### Overview of maximum zone-centre phonon frequency without LO shift, mean nearest-neighbour distance and density for crystals of three elements

This page gives calculated maximum zone-centre phonon frequency without LO shift, mean nearest-neighbour distance and density for 14 crystals of three elements. The calculations were done in the unnamed code at the HISS level.

\begin{tabular}{lrrr}
\hline
crystal & max. phonon at Γ, no LO shift (cm⁻¹) & mean nearest-neighbour distance (Å) & density (g/cm³) \\
\hline
CaCuAs (P6\_3/mmc) & 253.4 & 2.65 & 4.93 \\
Mg4TeSe3 (Pm-3m) & 271.8 & 2.80 & 4.38 \\
Ti3C2N (I4/mmm) & 718.9 & 2.12 & 5.22 \\
Y3Zn2Au (P4/mmm) & 160.0 & 3.09 & 7.13 \\
Mg2Sc6O (Fm-3m) & 334.3 & 2.44 & 2.93 \\
GaCuSe2 (I-42d) & 257.4 & 2.41 & 5.54 \\
TaW2Mo (Heusler) & 238.9 & 2.75 & 16.66 \\
AlCuS2 (I-42d) & 455.3 & 2.27 & 3.46 \\
Zr3C2N (I4/mmm) & 635.5 & 2.31 & 6.89 \\
PdSnBr6 (R-3) & 199.9 & 2.58 & 5.04 \\
Hf3C2N (I4/mmm) & 665.9 & 2.28 & 13.10 \\
LaAgO2 (R-3m) & 589.8 & 2.14 & 5.98 \\
CaCuSb (P6\_3/mmc) & 228.3 & 2.82 & 5.27 \\
Cd2SiO4 (I4/mmm) & 808.4 & 1.91 & 7.34 \\
\hline
\end{tabular}

There is a rough trend that the maximum zone-centre phonon frequency without LO shift is lower where the mean nearest-neighbour distance is larger. Mg4TeSe3 and PdSnBr6 do not follow this. The mean nearest-neighbour distance of Mg4TeSe3 is larger (2.80 Å versus 2.58 Å), but its maximum zone-centre phonon frequency without LO shift of 271.8 cm⁻¹ is higher than the 199.9 cm⁻¹ of PdSnBr6. Down the group, the maximum zone-centre phonon frequency without LO shift moves back and forth rather than steadily: Ti3C2N 718.9 cm⁻¹, Zr3C2N 635.5 cm⁻¹, Hf3C2N 665.9 cm⁻¹. If we split the table, the 3 crystals that contain carbon average 673.4 cm⁻¹ in maximum zone-centre phonon frequency without LO shift, and the remaining ones 345.2 cm⁻¹. The maximum zone-centre phonon frequency without LO shift ranges from 160.0 cm⁻¹ for Y3Zn2Au up to 808.4 cm⁻¹ for Cd2SiO4.